Electronic permittivity, maximum zone-centre phonon frequency without LO shift and elastic constant C33, crystals that contain strontium

Calculated with PBEsol in VASP: electronic permittivity, maximum zone-centre phonon frequency without LO shift and elastic constant C33 for 9 crystals that contain strontium.

```
crystal    structure  electronic relative permittivity  max. phonon at Γ, no LO shift (cm⁻¹)  C33 (GPa)
SrZrO3        P4/mbm                             4.681                                763.30      362.4
Sr2HfTiO6       I4/m                             5.252                                816.41      360.4
Sr2ScVO6        I4/m                             6.548                                800.61      312.7
Sr3SeS2        P-3m1                             5.062                                254.10       82.8
Sr2BIN2         R-3m                             4.036                               1716.66       72.7
SrMg2Sb2       P-3m1                            10.249                                238.17       67.5
Sr2PCl          R-3m                             5.587                                243.28       45.1
SrCa2As2       P-3m1                             7.511                                215.57       44.2
SrCa2Sb2       P-3m1                             8.345                                189.89       33.6
```

A higher maximum zone-centre phonon frequency without LO shift generally goes with a higher elastic constant C33 here, though not in every case. One exception: the maximum zone-centre phonon frequency without LO shift of Sr2BIN2 is higher than that of SrZrO3, 1716.66 cm⁻¹ against 763.30 cm⁻¹, yet its elastic constant C33, 72.7 GPa, is lower than 362.4 GPa.